# Table of gap between filled and empty levels and maximum atomic spin moment for sulfur-doped crystals

Calculated gap between filled and empty levels and maximum atomic spin moment (method PBE, code GPAW 26.7.0) are tabulated for 12 sulfur-doped crystals.

<table>
<tr><th>crystal</th><th>crystal structure</th><th>defect</th><th>gap between filled and empty levels (eV)</th><th>max. spin moment of an atom (μB)</th></tr>
<tr><td>Na3BrO</td><td>Pm-3m</td><td>S-doped, cell of 40 atoms</td><td>0.000</td><td>0.10</td></tr>
<tr><td>Mg2SiGeN4</td><td>Pc</td><td>S-doped, cell of 32 atoms</td><td>0.064</td><td>0.13</td></tr>
<tr><td>Na4AgCl5</td><td>Immm</td><td>S-doped, cell of 30 atoms</td><td>0.137</td><td>0.21</td></tr>
<tr><td>Si2N2O</td><td>Cmc2_1</td><td>S-doped, cell of 30 atoms</td><td>0.973</td><td>0.25</td></tr>
<tr><td>B6P</td><td>R-3m</td><td>S-doped, cell of 28 atoms</td><td>0.000</td><td>0.26</td></tr>
<tr><td>Zn2PI</td><td>–</td><td>S-doped, sheet, cell of 36 atoms</td><td>0.295</td><td>0.28</td></tr>
<tr><td>NaLiBrCl</td><td>R3m</td><td>S-doped, −1.5% biaxial strain in the (0001) plane, cell of 28 atoms</td><td>0.000</td><td>0.37</td></tr>
<tr><td>Na2BrF</td><td>P4/mmm</td><td>S-doped, cell of 32 atoms</td><td>0.000</td><td>0.40</td></tr>
<tr><td>Li3BrCl2</td><td>P3m1</td><td>S-doped, cell of 48 atoms</td><td>0.000</td><td>0.41</td></tr>
<tr><td>Cs2HfCl6</td><td>Fm-3m</td><td>S-doped, cell of 36 atoms</td><td>0.000</td><td>0.42</td></tr>
<tr><td>CsK3Br4</td><td>Im-3m</td><td>S-doped, cell of 32 atoms</td><td>0.389</td><td>0.43</td></tr>
<tr><td>K4Br3Cl</td><td>Pm-3m</td><td>S-doped, cell of 32 atoms</td><td>0.350</td><td>0.44</td></tr>
</table>

The gap between filled and empty levels does not follow the maximum atomic spin moment in any clear way. Averaged over the 5 crystals that contain chlorine, the maximum atomic spin moment is 0.37 μB, against 0.26 μB for the rest. The largest maximum atomic spin moment belongs to S-doped K4Br3Cl and the smallest maximum atomic spin moment to S-doped Na3BrO.